Each row is one of 6 crystals of the CdI2 type. The lattice parameter a and band gap come from calculations with r2SCAN+D4. The program was VASP 6.6.1.

```
crystal  a (Å)  band gap (eV)
SiTe2     3.78          0.000
MgI2      4.16          4.144
MgBr2     3.83          5.231
MgCl2     3.62          6.458
BeCl2     3.25          6.488
MgF2      3.05          7.878
```

MgI2 has the largest lattice parameter a in the table, at 4.16 Å. MgF2 has the smallest lattice parameter a, at 3.05 Å. On the whole, a crystal with a larger lattice parameter a has a smaller band gap. This is a tendency, not a law. Compare MgI2 and SiTe2. MgI2 has the larger lattice parameter a, 4.16 Å against 3.78 Å. But its band gap, 4.144 eV, is larger than the 0.000 eV of SiTe2.